Calculated values of maximum zone-centre phonon frequency without LO shift, shear modulus and elastic constant C13 for crystals of space group P4/mmm

For 12 crystals of space group P4/mmm, the maximum zone-centre phonon frequency without LO shift, shear modulus and elastic constant C13 were calculated with PBEsol using VASP 6.6.1. The results are given in the table below. Whether all of these crystals can actually be made was not addressed by the calculations, and some of them exist only on paper.

| crystal | max. phonon at Γ, no LO shift (cm⁻¹) | shear modulus (GPa) | C13 (GPa) |
|---|---|---|---|
| GaTlAs2 | 140 | 23.44 | 48.27 |
| ZnAgPt2 | 210 | 63.01 | 169.66 |
| NiPt2Os | 216 | 134.88 | 235.58 |
| Cu2AgRh | 245 | 43.24 | 166.74 |
| TaNb2Mo3 | 257 | 91.71 | 151.78 |
| Fe6CoPt | 297 | 90.18 | 187.79 |
| CsMg4As2P | 318 | 20.72 | 10.92 |
| Ti2Al5Mo | 350 | 67.58 | 84.87 |
| LiInPt2 | 384 | 63.86 | 124.62 |
| TiMoCN | 580 | 158.15 | 127.96 |
| CdPdO2 | 605 | 31.40 | 82.43 |
| K4NiPtH4 | 1990 | 10.77 | 7.91 |

With 158.15 GPa, TiMoCN showed the highest shear modulus of all entries. At the other end, the shear modulus of K4NiPtH4 was 10.77 GPa. When the crystals were compared pairwise, the one with the higher elastic constant C13 usually also had the higher shear modulus. Compared with TiMoCN, ZnAgPt2 had a higher elastic constant C13 (169.66 GPa against 127.96 GPa) but a lower shear modulus (63.01 GPa against 158.15 GPa), contrary to the trend. The 3 crystals that contain molybdenum had a mean shear modulus of 105.81 GPa, compared with 53.50 GPa for the remainder.